Below are 16 crystals that contain oxygen. We calculated their densities of states near the Fermi level with PBE, using GPAW. The structures used here come from an earlier relaxation with PBEsol, which is another method. The column with mean atomic mass is not a result of the calculations. It follows directly from the formula.

| crystal | structure | DOS within 0.2 eV of the Fermi level (states/eV per atom) | mean atomic mass (u) |
|---|---|---|---|
| SrCaCd2O4 | P4/mmm | 0.096 | 52.1 |
| BaCuO2 | Cmcm | 0.171 | 58.2 |
| MnO2 | P4_2/mnm | 0.187 | 29.0 |
| Ba2HfNbO6 | P4/mmm | 0.223 | 64.2 |
| RuWO5 | Amm2 | 0.249 | 52.1 |
| WO2 | P4_2/mnm | 0.298 | 71.9 |
| ZnGa2SiO6 | P4/mmm | 0.311 | 32.9 |
| V2O3 | R-3m | 0.418 | 30.0 |
| La2Ti2TeO5 | P4/mmm | 0.424 | 58.1 |
| TaWO5 | Amm2 | 0.436 | 63.5 |
| BaIrPbO4 | I4mm | 0.458 | 85.8 |
| Sr2IrO4 | I4/mmm | 0.519 | 61.6 |
| CaZrTi2O6 | Fm-3m | 0.540 | 32.3 |
| CuO | P4_2/mmc | 0.547 | 39.8 |
| CO2 | fluorite | 0.640 | 14.7 |
| Fe2SO | R-3m | 1.035 | 39.9 |

Knowing the density of states near the Fermi level of a crystal in this table does not help you guess its mean atomic mass. Fe2SO has the highest density of states near the Fermi level in the table, with 1.035 states/eV per atom. SrCaCd2O4 has the lowest density of states near the Fermi level, with 0.096 states/eV per atom.